## The band gaps of crystals of space group P2 from calculation

The table lists the band gaps of 15 crystals of space group P2, calculated with PBEsol in SIESTA 5.4.2. The geometries were taken from an earlier relaxation with PBE. The column for mean atomic mass followed from the composition alone and did not depend on the calculations.

```
crystal      mean atomic mass (u)  band gap (eV)
HfTi3O8                      37.5          2.643
HfTi2SnO8                    43.4          2.965
Li2MnFeO4                    23.6          0.000
ZrHfTi2O8                    41.1          2.708
MgZnW2O8                     48.8          2.950
Si2GeSn3O12                  37.6          1.783
HfTi2MoO8                    41.5          0.000
HfTi2RuO8                    41.9          0.000
InCu3O2                      56.2          0.000
LuScTa2O8                    59.2          3.925
SiGe2Sn3O12                  40.1          2.259
NiPt                        126.9          0.000
SnSiO4                       35.1          2.477
GeSnO4                       42.6          2.120
ZnCdW2O8                     56.1          2.860
```

The mean atomic mass and the band gap did not follow each other in any evident way. A close match in mean atomic mass between ZrHfTi2O8 (41.1 u) and HfTi2MoO8 (41.5 u) was not reflected in the band gap, which was 2.708 eV and 0.000 eV, respectively.